The table lists 11 crystals of the CsCl type. For each, the density of states near the Fermi level and Fermi velocity come from PW91 calculations run in FLEUR MaX-R8.1. Before these calculations, the structures were relaxed with PBE, a different method.

```
crystal,DOS within 0.2 eV of the Fermi level (states/eV per atom),mean Fermi velocity (×10⁵ m/s)
InPd,0.389,9.4
AlNi,0.423,6.9
BaHg,0.748,6.3
BaCd,0.769,5.9
AlRu,0.821,5.4
ScRu,0.941,5.1
TiW,1.689,4.4
NiMo,1.605,3.3
MnNi,0.770,3.2
NbRu,1.591,3.1
TaRu,1.559,3.0
```

Of the crystals in the table, InPd has the highest Fermi velocity, 9.4 ×10⁵ m/s, and TaRu the lowest Fermi velocity, 3.0 ×10⁵ m/s. As a tendency, a higher Fermi velocity goes with a lower density of states near the Fermi level. Compare TiW with TaRu: Fermi velocity 4.4 ×10⁵ m/s against 3.0 ×10⁵ m/s, density of states near the Fermi level 1.689 states/eV per atom against 1.559 states/eV per atom. The Fermi velocity of TiW is higher, and still its density of states near the Fermi level is higher.